So what's in the table: 10 films with (010) faces, with density of states near the Fermi level and work function for each, worked out using r2SCAN in VASP 6.6.1. The structures themselves were relaxed beforehand with PBEsol.

<table>
<tr><th>crystal</th><th>crystal structure</th><th>film</th><th>DOS within 0.2 eV of the Fermi level (states/eV per atom)</th><th>work function (eV)</th></tr>
<tr><td>NaO2(010)</td><td>Pnnm</td><td>5.6 Å</td><td>1.030</td><td>5.123</td></tr>
<tr><td>NiCu2Pt(010)</td><td>C2/m</td><td>7.9 Å</td><td>0.951</td><td>4.716</td></tr>
<tr><td>WMo(010)</td><td>Cmme</td><td>4.4 Å</td><td>0.892</td><td>4.541</td></tr>
<tr><td>LaAu(010)</td><td>Cmcm</td><td>17.0 Å</td><td>0.827</td><td>2.713</td></tr>
<tr><td>Ni2Ge(010)</td><td>Pnma</td><td>5.7 Å</td><td>0.632</td><td>4.828</td></tr>
<tr><td>PdPtSi2(010)</td><td>Pmc2_1</td><td>6.0 Å</td><td>0.497</td><td>4.889</td></tr>
<tr><td>NiSi2SbP2(010)</td><td>–</td><td>11 Å, Sb at the surface</td><td>0.401</td><td>4.649</td></tr>
<tr><td>WP2(010)</td><td>Cmc2_1</td><td>11.1 Å</td><td>0.320</td><td>4.968</td></tr>
<tr><td>PdPtSi(010)</td><td>Amm2</td><td>9.3 Å</td><td>0.247</td><td>4.814</td></tr>
<tr><td>AlSb(010)</td><td>Cm</td><td>9.6 Å</td><td>0.186</td><td>4.383</td></tr>
</table>

Between work function and density of states near the Fermi level there's no clear relation in this table. Of all the crystals listed, NaO2(010) comes out with the highest density of states near the Fermi level, 1.030 states/eV per atom, while AlSb(010) has the lowest, 0.186 states/eV per atom.